**Crystals of space group Pmm2 that contain germanium: Fermi velocity and lattice parameter b**

For 13 crystals of space group Pmm2 that contain germanium, the table gives the Fermi velocity and lattice parameter b. These are calculated values, obtained with PBE in CP2K.

```
crystal   mean Fermi velocity (×10⁵ m/s)  b (Å)
GeSn2Pb                             5.91   4.64
ZrTaGe2                             5.64   4.37
GeSnPbC                             6.70   4.28
TiVGe2                              3.81   4.12
Ta2SiGe                             6.73   4.07
VGeSnC                              3.66   3.81
NbGeSnC                             4.10   3.75
TaGeSnC                             4.76   3.72
CoIrSiGe                            3.71   3.63
CoPtSiGe                            3.56   3.49
TiGeSnC                             3.69   3.49
CoPdSiGe                            3.36   3.31
CoNiSiGe                            3.11   3.22
```

Looking down the table, you will see that a larger lattice parameter b mostly comes with a higher Fermi velocity, although not in every case. The trend does not hold for Ta2SiGe compared with ZrTaGe2. Although Ta2SiGe has the higher Fermi velocity, 6.73 ×10⁵ m/s against 5.64 ×10⁵ m/s, its lattice parameter b of 4.07 Å is smaller than the 4.37 Å of ZrTaGe2.

There is also an exception in TaGeSnC relative to TiVGe2. Its Fermi velocity of 4.76 ×10⁵ m/s is higher than the 3.81 ×10⁵ m/s of TiVGe2, but its lattice parameter b of 3.72 Å is smaller than TiVGe2's 4.12 Å. Of all entries, Ta2SiGe has the highest Fermi velocity (6.73 ×10⁵ m/s) and CoNiSiGe has the lowest Fermi velocity (3.11 ×10⁵ m/s). Averaged over the 4 crystals that contain cobalt, the Fermi velocity is 3.44 ×10⁵ m/s, compared with 5.00 ×10⁵ m/s for the rest.